**Sheets that contain yttrium: mean nearest-neighbour distance and band gap**

For 10 sheets that contain yttrium, the mean nearest-neighbour distance and band gap were calculated with PBEsol in VASP and are given in the table.

| crystal | mean nearest-neighbour distance (Å) | band gap (eV) |
|---|---|---|
| YCl | 2.7434 | 0.00 |
| YTeI | 3.0190 | 1.87 |
| Y2Te2Se | 2.9525 | 0.75 |
| YSnSbS4 | 2.7235 | 0.93 |
| YVS6 | 2.2730 | 0.00 |
| Y2TeSe2 | 2.8653 | 0.98 |
| YF | 2.3478 | 0.00 |
| YSb3Te6 | 2.9665 | 0.85 |
| YScNb2Se12 | 2.5626 | 0.00 |
| YNbSe6 | 2.5840 | 0.00 |

The mean nearest-neighbour distance mostly increases along with the band gap. YSnSbS4 does not follow this tendency. Compared with Y2Te2Se, it has the larger band gap (0.93 eV against 0.75 eV), but the smaller mean nearest-neighbour distance (2.7235 Å against 2.9525 Å). Averaged over the 4 crystals that contain tellurium, the band gap is 1.11 eV. Over the other crystals it is 0.15 eV.